The table lists lattice parameter c and maximum zone-centre phonon frequency without LO shift for 11 crystals of the CdI2 type, calculated with vdW-DF-cx in SIESTA.

```
crystal	c (Å)	max. phonon at Γ, no LO shift (cm⁻¹)
HfTe2	6.675	182.5
TiSe2	5.990	295.1
ZrS2	5.733	326.3
SnS2	5.721	328.3
VS2	5.718	437.8
SnTe2	5.696	145.9
CoCl2	5.670	267.6
TiS2	5.616	374.5
PtS2	4.750	339.0
CoO2	4.108	567.0
CoN2	3.865	546.7
```

The lattice parameter c and the maximum zone-centre phonon frequency without LO shift tend to move in opposite directions: a larger lattice parameter c mostly comes with a lower maximum zone-centre phonon frequency without LO shift. TiSe2 does not fit this trend. Its lattice parameter c is larger than that of SnTe2 (5.990 Å against 5.696 Å), yet its maximum zone-centre phonon frequency without LO shift is higher (295.1 cm⁻¹ against 145.9 cm⁻¹). SnS2 is also an exception. Its lattice parameter c is larger than that of CoCl2 (5.721 Å against 5.670 Å), yet its maximum zone-centre phonon frequency without LO shift is higher (328.3 cm⁻¹ against 267.6 cm⁻¹).